Films that contain molybdenum: surface energy and work function

We run PBE calculations in GPAW on 20 films that contain molybdenum and collect their surface energy and work function in the table below.

```
crystal          crystal structure    film  surface energy (J/m²)  work function (eV)
TiMoN2(10-10)                P-3m1   5.0 Å                    1.8                4.29
HfTiMo2C4(010)                C2/m   4.7 Å                    2.9                4.02
MoAs(010)                     Pnma  10.1 Å                    1.6                4.35
W2MoSi3Ge3(010)                 Cm   7.0 Å                    1.9                4.33
W5Mo(010)                     Cmmm   6.7 Å                    3.3                4.88
MoP(11-20)                 WC type  11.4 Å                    2.4                4.59
TaWMo2(110)                Heusler   4.5 Å                    2.8                4.42
NaMo3S3(0001)               P6_3/m   6.6 Å                    1.0                4.15
WMoSb2(11-20)                P-6m2   7.1 Å                    0.8                4.31
Mo3B2(100)                  P4/mbm  12.0 Å                    3.1                4.42
MoGeO4(010)                   Cmmm   6.7 Å                    0.7                5.33
Al12Mo(001)                   Im-3   3.8 Å                    1.2                4.17
TaMo5(010)                    Cmmm  20.2 Å                    2.9                4.49
WMoC(11-20)                    R3m   6.0 Å                    3.2                4.05
TiMo5(101)                  P4/mmm  12.0 Å                    3.0                3.75
VMoN2(10-10)                 P-3m1   9.7 Å                    2.0                4.33
Ni4Mo(110)                    I4/m  12.2 Å                    2.5                4.54
AlMo3(010)                    Immm   8.8 Å                    2.4                4.71
TiMoCS(11-20)                P-6m2   4.8 Å                    1.7                4.45
Rh3Mo(0001)               P6_3/mmc   6.6 Å                    2.3                5.13
```

If we scan the surface energy column, W5Mo(010) comes out on top and MoGeO4(010) ends up at the bottom. Sorting by work function doesn't sort the crystals by surface energy in any clear way. TaMo5(010) and TiMoCS(11-20) have almost the same work function, 4.49 eV and 4.45 eV, but their surface energy differs clearly: 2.9 J/m² against 1.7 J/m².